**Computed maximum atomic spin moment, maximum shift of a host atom and density of states near the Fermi level for point defects in crystals that contain cobalt**

We report the calculated maximum atomic spin moment, maximum shift of a host atom and density of states near the Fermi level of 20 point defects in crystals that contain cobalt. All values come from r2SCAN runs in VASP.

| crystal | crystal structure | defect | max. spin moment of an atom (μB) | max. shift of a host atom (Å) | DOS within 0.4 eV of the Fermi level (states/eV per atom) |
|---|---|---|---|---|---|
| FeCo | CsCl type | Fe-on-Co antisite, cell of 32 atoms | 3.012 | 0.005 | 0.4 |
| BaYCo2O5 | P4/mmm | Ba vacancy, cell of 35 atoms | 2.681 | 0.082 | 0.4 |
| TiAlCo4 | F-43m | Al vacancy, cell of 23 atoms | 1.611 | 0.126 | 0.9 |
| CoNi3 | Cmmm | Ni vacancy (next to 2 Co and 10 Ni), cell of 31 atoms | 2.009 | 0.077 | 1.0 |
| CaCo2P2 | I4/mmm | Ca vacancy, cell of 24 atoms | 0.655 | 0.027 | 0.5 |
| CoNi | R-3m | Ni vacancy, cell of 31 atoms | 1.950 | 0.034 | 1.0 |
| AlCoCu | P3m1 | Co vacancy, cell of 26 atoms | 1.594 | 0.079 | 0.5 |
| CoMo15 | Pm-3m | Mo vacancy (site 1 of 4), cell of 31 atoms | 1.824 | 0.029 | 0.7 |
| HfCo2 | cubic Laves | Co vacancy, cell of 23 atoms | 1.243 | 0.050 | 0.9 |
| Al3CoCuIr | P4mm | Cu vacancy, cell of 23 atoms | 0.785 | 0.069 | 0.3 |
| BaCoO3 | P6_3/mmc | Co vacancy, cell of 29 atoms | 1.385 | 0.230 | 0.4 |
| CoNi3Si8 | I4/mmm | Co-on-Si antisite, cell of 24 atoms | 1.763 | 0.106 | 0.3 |
| Co3Sn2S2 | R-3m | Sn vacancy (6-fold site), cell of 27 atoms | 0.131 | 0.160 | 0.4 |
| TaCoW2 | F-43m | Ta vacancy, cell of 31 atoms | 1.602 | 0.063 | 0.6 |
| Co4SiGe | Pmc2_1 | Ge-on-Co antisite (next to 8 Co, 2 Ge and 3 Si), cell of 24 atoms | 1.410 | 0.330 | 0.6 |
| Co | fcc | Co interstitial, cell of 28 atoms | 1.907 | 0.955 | 0.8 |
| TiCo2 | cubic Laves | Co vacancy, cell of 23 atoms | 1.441 | 0.119 | 1.1 |
| CoS2 | Pa-3 | S vacancy, cell of 23 atoms | 1.298 | 0.140 | 0.3 |
| Al2CoRh | P4/mmm | Rh-on-Co antisite, cell of 32 atoms | 0.635 | 0.043 | 0.3 |
| FeCo2NiB4 | Amm2 | N interstitial, cell of 25 atoms | 1.625 | 0.245 | 0.4 |

The Co interstitial in Co has the largest maximum shift of a host atom in the table at 0.955 Å, while the Fe-on-Co antisite in FeCo has the smallest at 0.005 Å. Across these crystals, the maximum atomic spin moment does not follow the maximum shift of a host atom in any evident way.